### Effective hole mass, effective electron mass and minimum direct gap of single layers

Calculations with LDA in SIESTA gave the effective hole mass, effective electron mass and minimum direct gap of the 12 single layers listed here. Structural relaxation had been done earlier with r2SCAN+D3(BJ), and those structures were used as input.

```
crystal,hole mass (mₑ),electron mass (mₑ),minimum direct gap (eV)
In2SeS,3.62,0.2,1.7
GaInSe2,3.23,0.1,1.6
WMoSeS3,2.59,0.4,1.7
SnSeS,0.95,0.3,1.4
PtSn2S6,0.50,0.7,1.9
W4Se7S,0.46,0.4,1.6
W2Se3S,0.45,0.4,1.7
In2Se3,0.41,0.2,1.3
Ga3In3Te2Se4,0.26,0.2,1.3
ZrS2,0.24,0.5,1.5
ZrHfTiS6,0.20,0.5,1.0
Hf2Se3S,0.18,0.3,0.7
```

PtSn2S6 had the largest minimum direct gap in the table (1.9 eV), and Hf2Se3S had the smallest minimum direct gap (0.7 eV). As a tendency, the effective hole mass was larger for crystals with a larger minimum direct gap. Against this tendency, the effective hole mass of PtSn2S6 (0.50 mₑ) was smaller than that of GaInSe2 (3.23 mₑ), even though its minimum direct gap was larger (1.9 eV against 1.6 eV).